## Lattice parameter a and formation energy for crystals of the Cu3Au type

Calculations with LDA in Quantum ESPRESSO gave the lattice parameter a and formation energy shown here. The table contains 12 crystals of the Cu3Au type.

```
crystal,a (Å),formation energy (eV/atom)
Ni3Ge,3.4880,-0.35
BaPb3,4.9664,-0.44
Ni3Sn,3.6384,-0.22
CaPb3,4.7935,-0.40
TiPd3,3.8368,-0.70
Ti3Hg,4.0312,-0.16
Ni3Si,3.4287,-0.53
Al3In,4.1745,0.13
LaSn3,4.6913,-0.65
Mg3Sb,4.4144,-0.20
ScPd3,3.9040,-0.90
AgMo3,3.9198,0.36
```

The lattice parameter a ranges from 3.4287 Å for Ni3Si to 4.9664 Å for BaPb3. The formation energy and the lattice parameter a show no clear relation in this table.